Calculated densities of states near the Fermi level of crystals that contain aluminium

The following 17 crystals that contain aluminium were calculated with WC in Quantum ESPRESSO, and the table gives their densities of states near the Fermi level. The input structures were relaxed with r2SCAN prior to this work. The mean atomic mass is not a calculated quantity. It follows directly from the chemical formula.

```
crystal             mean atomic mass (u)  DOS within 0.2 eV of the Fermi level (states/eV per atom)
AlGaBi2 (P3m1)                     128.7                                                       0.05
Al3Pt2 (P-3m1)                      94.2                                                       0.17
AlIn3Sb2N2 (Cmm2)                   80.4                                                       0.27
Al3PtRu2 (Cmmm)                     79.7                                                       0.26
Nb6AlSnC2 (Fm-3m)                   72.7                                                       1.49
Al2Au2C3 (R3m)                      69.1                                                       0.45
Al3NiPt (P3m1)                      66.9                                                       0.21
Al3CuRu2 (Cmmm)                     57.8                                                       0.32
Al2CuRu (Cmme)                      54.6                                                       0.48
Al3Ni2Cu3 (C2/m)                    48.6                                                       0.34
AlWO4 (Cmmm)                        45.8                                                       0.21
Ti6AlSnC2 (Fm-3m)                   45.7                                                       0.73
Al2In2PN3 (Pmm2)                    44.6                                                       0.08
BaAl2SnO6 (P4/mmm)                  40.6                                                       0.22
Sc2Al (P6_3/mmc)                    39.0                                                       1.33
Sc2AlP3 (P-6m2)                     35.0                                                       0.19
Al4AsN3 (Cm)                        28.1                                                       0.05
```

No clear dependence of the density of states near the Fermi level on the mean atomic mass can be read from the table.